This table collects the calculated density of states near the Fermi level and work function of 10 films that contain germanium. All values come from LDA calculations carried out in SIESTA. Before these calculations, the crystal structures were relaxed with PBEsol.

| crystal | crystal structure | film | DOS within 0.2 eV of the Fermi level (states/eV per atom) | work function (eV) |
|---|---|---|---|---|
| NiPtSiGe(010) | Pmc2_1 | 11.8 Å | 0.47 | 4.82 |
| NiPdSiGe(100) | Pmn2_1 | 3.4 Å | 0.48 | 4.81 |
| Si2GeC(11-20) | R3m | 5.0 Å | 0.30 | 4.94 |
| PtIrSiGe(010) | P2_1/m | 3.6 Å | 0.45 | 4.81 |
| MoGe2(001) | Pnma | 4.3 Å | 0.81 | 4.08 |
| ScGe(010) | Cmcm | 10.0 Å | 0.56 | 2.66 |
| NbWGe4(110) | C2/m | 9.3 Å | 0.55 | 4.89 |
| Ge3C(10-10) | P6_3mc | 15.6 Å | 0.19 | 4.89 |
| TiSiGe(001) | C2/c | 4.3 Å | 0.76 | 3.92 |
| Ni2SiGe(010) | P2_1/m | 10.1 Å | 0.39 | 4.73 |

Where the work function is larger, the density of states near the Fermi level is generally lower. Compare NbWGe4(110) with Ni2SiGe(010): the work function is 4.89 eV for NbWGe4(110) and 4.73 eV for Ni2SiGe(010), so larger for NbWGe4(110), whereas the density of states near the Fermi level of NbWGe4(110), 0.55 states/eV per atom, is higher than that of Ni2SiGe(010), 0.39 states/eV per atom. The comparison of MoGe2(001) with ScGe(010) gives a further exception. The work function is 4.08 eV for MoGe2(001) and 2.66 eV for ScGe(010), so MoGe2(001) has the larger work function, yet its density of states near the Fermi level of 0.81 states/eV per atom is higher than the value of 0.56 states/eV per atom for ScGe(010). The highest density of states near the Fermi level in the table belongs to MoGe2(001), at 0.81 states/eV per atom, and the lowest to Ge3C(10-10), at 0.19 states/eV per atom.